The table below lists degree of spin polarisation near the Fermi level and maximum atomic spin moment for 15 crystals of three elements, all calculated with PBE in SIESTA. The crystal structures had been relaxed beforehand, using PBEsol.

| crystal | structure | degree of spin polarisation (%) | max. spin moment of an atom (μB) |
|---|---|---|---|
| NbMnP2 | P-3m1 | 7.8 | 1.974 |
| MnGaNi2 | I4/mmm | 9.7 | 3.156 |
| CaMn2P2 | P-3m1 | 18.0 | 1.828 |
| MnFeCo | Fmm2 | 18.3 | 2.289 |
| MnFe2Ni3 | Pmmm | 24.5 | 2.529 |
| Al2CoIr | P4/mmm | 26.1 | 0.317 |
| MnAuP | P-62m | 31.6 | 3.641 |
| MnNi6Pt | P4/mmm | 41.4 | 3.256 |
| YMnSi | P4/nmm | 42.2 | 2.100 |
| Mn2AsP | Pmn2_1 | 47.6 | 1.688 |
| VPtTe4 | P2/m | 48.8 | 1.881 |
| FePtB2 | Imma | 56.7 | 0.919 |
| Fe2Co3Pt3 | Fmmm | 59.6 | 2.926 |
| MnNiP | P-62m | 62.4 | 2.400 |
| MnPtSb | half-Heusler | 72.1 | 4.042 |

The maximum atomic spin moment and the degree of spin polarisation near the Fermi level appear to vary independently across this table. If we split the table, the 5 crystals that contain platinum average 55.7 % in degree of spin polarisation near the Fermi level, the remaining ones 28.8 %.